# Results for films with (11-20) faces: ionisation energy, minimum direct gap and electron affinity

Using SCAN in GPAW, we computed the ionisation energy, minimum direct gap and electron affinity of 13 films with (11-20) faces. The table summarizes these results. Structural relaxation preceded these calculations and used PBE.

```
crystal	crystal structure	film	ionisation energy (eV)	minimum direct gap (eV)	electron affinity (eV)
Si3Sn(11-20)	P3m1	4.1 Å, H-capped	5.71	3.263	2.8
SiGe3(11-20)	P3m1	6.0 Å, H-capped	5.24	2.442	3.1
AlGa2AsP2(11-20)	P3m1	4.0 Å	5.86	2.301	3.7
GaAlP2(11-20)	P3m1	7.8 Å	5.99	2.224	3.9
Ga2AsP(11-20)	R3m	8.0 Å	5.41	1.817	4.0
Al3As2P(11-20)	P3m1	8.0 Å	5.75	1.700	4.2
Hg2TeSe(11-20)	P3m1	4.6 Å	5.52	1.594	3.9
AlGa2As3(11-20)	P3m1	8.1 Å	5.35	1.583	4.0
TaGaC2(11-20)	R3m	8.6 Å	4.41	0.879	3.7
AlGa2As2P(11-20)	P3m1	6.0 Å	5.50	0.823	4.9
CaCuP(11-20)	P6_3/mmc	6.1 Å	4.27	0.695	3.6
CuInS2(11-20)	P3m1	5.9 Å	5.17	0.627	4.6
GeSn2C(11-20)	P3m1	7.9 Å	4.61	0.620	4.2
```

The minimum direct gap reaches its maximum of 3.263 eV for Si3Sn(11-20). Its minimum, 0.620 eV, belongs to GeSn2C(11-20). In most cases, the crystals with a higher ionisation energy also have a larger minimum direct gap. Compare Al3As2P(11-20) with SiGe3(11-20). The ionisation energy is higher for Al3As2P(11-20) (5.75 eV against 5.24 eV). The minimum direct gap is smaller for Al3As2P(11-20) (1.700 eV against 2.442 eV). With ionisation energies of 5.71 eV and 5.75 eV, Si3Sn(11-20) and Al3As2P(11-20) are almost equal in ionisation energy. Their minimum direct gaps, 3.263 eV and 1.700 eV, are well apart.